For 12 crystals that contain gold I computed density and minimum optical phonon frequency at the MACE-MPA-0+D3(BJ) level in MACE. The table gives the values. I derived the mean atomic mass from each formula. It is not a calculated result.

| crystal | structure | density (g/cm³) | min. optical phonon at Γ (cm⁻¹) | mean atomic mass (u) |
|---|---|---|---|---|
| Au2HgSiTe4 | I-42m | 7.70 | 14 | 141.63 |
| NaLaAu4O8 | I-4 | 9.30 | 92 | 76.98 |
| AuI | P4_2/ncm | 8.51 | 16 | 161.94 |
| AuBr | P4_2/ncm | 8.37 | 22 | 138.44 |
| LiAuO | I4/mmm | 9.27 | 61 | 73.30 |
| AuSbP2Se6 | C2 | 5.54 | −47 | 85.45 |
| NbAuSe2O7 | Cmcm | 5.90 | −139 | 50.89 |
| Al2Au2SeS3 | C2 | 6.14 | −37 | 77.88 |
| Cu7AuO4 | P2/m | 7.40 | 43 | 58.82 |
| AuCl | P4_2/ncm | 7.55 | 28 | 116.21 |
| Au2ICl | P4mm | 9.18 | −62 | 139.07 |
| AlGaAu2O4 | R-3m | 9.81 | 56 | 69.33 |

On the whole, a higher density goes with a higher minimum optical phonon frequency in this table. This does not hold for Au2ICl and Cu7AuO4. Although Au2ICl has the higher density (9.18 g/cm³ against 7.40 g/cm³), its minimum optical phonon frequency of −62 cm⁻¹ is lower than that of Cu7AuO4, 43 cm⁻¹. I obtain almost equal densities for LiAuO and Au2ICl, 9.27 g/cm³ and 9.18 g/cm³, yet a minimum optical phonon frequency of 61 cm⁻¹ for LiAuO and −62 cm⁻¹ for Au2ICl.

Any frequency below zero in the following table stands for an imaginary phonon mode. When I find one, I conclude that the structure is not stable in this form. These calculations do not show whether all of these crystals can be made, and some of them exist only on paper.